The c-axis thermal expansion coefficient at 300 K, elastic constant C44 and elastic constant C12 given here for 6 crystals that contain copper came from PBEsol calculations run in Quantum ESPRESSO 7.5.

```
crystal,structure,c-axis thermal expansion coefficient at 300 K (×10⁻⁶/K),C44 (GPa),C12 (GPa)
Al2Cu,I4/mcm,19.7,29.57,78
CuW,P4/nmm,15.3,52.42,230
CuI,wurtzite,13.0,13.74,41
CuBr,wurtzite,10.4,10.38,49
AlCuO2,P6_3/mmc,1.2,38.86,78
CuScO2,P6_3/mmc,-3.4,19.23,72
```

CuW came out with the highest elastic constant C44 (52.42 GPa), while CuBr had the lowest (10.38 GPa). A higher elastic constant C12 tended to go with a higher elastic constant C44 in this table. An example that did not follow was CuBr against CuI. The elastic constant C12 was 49 GPa for CuBr and 41 GPa for CuI, yet the elastic constant C44 of CuBr (10.38 GPa) was lower than that of CuI (13.74 GPa).